# Computed defect formation energy and density of states near the Fermi level of point defects in crystals that contain nitrogen

For 14 point defects in crystals that contain nitrogen, the defect formation energy and density of states near the Fermi level listed in the table are results of calculations carried out with VASP 6.6.1 at the PBEsol level.

| crystal | crystal structure | defect | defect formation energy (eV) | DOS within 0.4 eV of the Fermi level (states/eV per atom) |
|---|---|---|---|---|
| In2BP2N | P3m1 | N-on-P antisite (4-fold site), cell of 24 atoms | -0.303 | 0.085 |
| In6PN5 | P3m1 | N vacancy (site 3 of 5), cell of 35 atoms | 1.029 | 0.130 |
| Ta4NbN5 | P-6m2 | N vacancy (site 3 of 3), cell of 39 atoms | 5.153 | 0.166 |
| ScZr2CN2 | P3m1 | N vacancy (next to 6 Zr), cell of 23 atoms | 3.661 | 0.221 |
| ZrN | NiAs type | B interstitial, cell of 37 atoms | 4.609 | 0.261 |
| TaNb3N4 | P-6m2 | Nb vacancy (site 1 of 2), cell of 31 atoms | 4.046 | 0.262 |
| TaNb2N3 | P-6m2 | Nb vacancy, cell of 23 atoms | 4.130 | 0.298 |
| NbW2CN2 | C2 | W-on-Nb antisite, cell of 24 atoms | 1.866 | 0.318 |
| TaN | NiAs type | N vacancy, cell of 35 atoms | 4.040 | 0.344 |
| MoN | P6_3/mmc | O interstitial, cell of 33 atoms | 3.127 | 0.364 |
| TiNbCN | P4/mmm | Nb vacancy, cell of 31 atoms | 4.905 | 0.374 |
| TaNb2CN2 | P3m1 | Ta-on-Nb antisite (next to 6 N), cell of 24 atoms | 0.031 | 0.382 |
| WN | WC type | B interstitial, cell of 37 atoms | 3.073 | 0.423 |
| Nb2CN | P-3m1 | N vacancy (site 2 of 2), cell of 47 atoms | 3.172 | 0.435 |

The densities of states near the Fermi level do not follow the defect formation energies in any recognisable way across these crystals.

The defects are neutral, and their energies refer to atoms exchanged with the pure elements.